## Computed maximum atomic spin moment, maximum gap near the Fermi level, distance to the site's neighbours and change in volume per atom for a set of molybdenum-doped crystals

This table collects the maximum atomic spin moment, maximum gap near the Fermi level, distance to the site's neighbours and change in volume per atom of 7 molybdenum-doped crystals. The values come from PBEsol calculations carried out in GPAW.

| crystal | crystal structure | defect | max. spin moment of an atom (μB) | max. gap near the Fermi level (eV) | mean distance to neighbours (Å) | change in volume (%) |
|---|---|---|---|---|---|---|
| CsReO4 | I4_1/amd | Mo-doped, cell of 24 atoms | 0.15 | 4.16 | 1.763 | 0.244 |
| YNbO4 | P2/c | Mo-doped, cell of 24 atoms | 0.73 | 2.44 | 1.885 | -0.130 |
| NaAsF6 | R-3 | Mo-doped, cell of 32 atoms | 0.81 | 4.03 | 1.881 | 6.317 |
| CdAs2O6 | P-31m | Mo-doped, cell of 27 atoms | 0.63 | 1.86 | 1.946 | 2.008 |
| TaCu2AgSe4 | P-42m | Mo-doped, cell of 32 atoms | 0.62 | 0.87 | 2.423 | -0.425 |
| Ta2O5 | Pbam | Mo-doped, cell of 28 atoms | 0.64 | 2.20 | 1.889 | -1.185 |
| NbCu3Se4 | P-43m | Mo-doped, cell of 32 atoms | 0.53 | 0.97 | 2.414 | -0.542 |

The ranking by distance to the site's neighbours is the exact inverse of the ranking by maximum gap near the Fermi level, for every crystal in the table. The distance to the site's neighbours hardly separates Mo-doped YNbO4 (1.885 Å) from Mo-doped NaAsF6 (1.881 Å). Their maximum gaps near the Fermi level, 2.44 eV and 4.03 eV, differ distinctly.